### Surface energy, mean nearest-neighbour distance and band gap of films that contain oxygen

We ran r2SCAN+D3(BJ)-ATM calculations in the unnamed code on 16 films that contain oxygen, and the table shows the resulting surface energy, mean nearest-neighbour distance and band gap.

```
crystal,crystal structure,film,surface energy (J/m²),mean nearest-neighbour distance (Å),band gap (eV)
SiO2(001),P4_2/mnm,8.1 Å,2.994,1.685,3.5
ThSiO4(110),I4_1/amd,7.6 Å,1.380,1.753,4.6
KSrCO3F(11-20),P-6m2,5.2 Å,0.577,1.821,4.2
GaCuO2(10-10),P6_3/mmc,10.5 Å,1.052,1.869,1.0
ScIn2Cu3O6(010),C2/m,4.9 Å,1.252,1.873,0.9
Ga2O3(010),Pbcn,5.0 Å,1.785,1.873,1.8
KBrO3(11-20),R3m,17.8 Å,0.269,1.886,4.3
LiTaO3(11-20),R3c,7.8 Å,1.700,1.896,3.6
RbBrO3(11-20),R3m,6.1 Å,0.281,1.903,4.9
SrTa2O6(11-20),P-31m,5.3 Å,0.958,1.942,4.9
TaNO(010),P2_1/c,7.6 Å,3.607,1.958,0.9
Ti4O5(100),I4/m,13.3 Å,1.715,1.997,0.0
HfO2(101),P4_2/nmc,11.7 Å,1.485,2.061,4.8
SrHfO3(100),Pnma,5.8 Å,1.437,2.074,3.7
Na2LiRh3O6(010),C2/m,14.1 Å,2.219,2.076,0.2
Ba2ZrO4(100),I4/mmm,6.3 Å,1.160,2.233,2.8
```

The largest mean nearest-neighbour distance in the table belongs to Ba2ZrO4(100) (2.233 Å), and the smallest to SiO2(001) (1.685 Å). In this table the band gap and the mean nearest-neighbour distance show no clear relation to each other.